For 7 crystals that contain arsenic, the minimum direct gaps were calculated with r2SCAN+rVV10, using VASP, and are listed in the table. These calculations start from structures that had already been relaxed with r2SCAN+D3(BJ). The mean atomic mass is not a result of the calculations. It follows directly from the formula.

```
crystal    structure  mean atomic mass (u)  minimum direct gap (eV)
AlB3As2N2       Imm2                    30                      1.2
TiAs2O6F2      P-3m1                    30                      2.9
InB3As2N2       Imm2                    41                      1.2
B2AsN             C2                    28                      1.8
ScAsTeSe2        R3m                    81                      0.5
SbAsO4        P2_1/m                    43                      3.9
SbAsI3Cl3         P3                    85                      3.0
```

Of all entries, ScAsTeSe2 shows the smallest minimum direct gap, 0.5 eV, while SbAsO4 shows the largest, 3.9 eV. No clear trend links the minimum direct gap to the mean atomic mass in the data shown. The 3 crystals that contain boron have a mean minimum direct gap of 1.4 eV, while the others have a mean of 2.6 eV.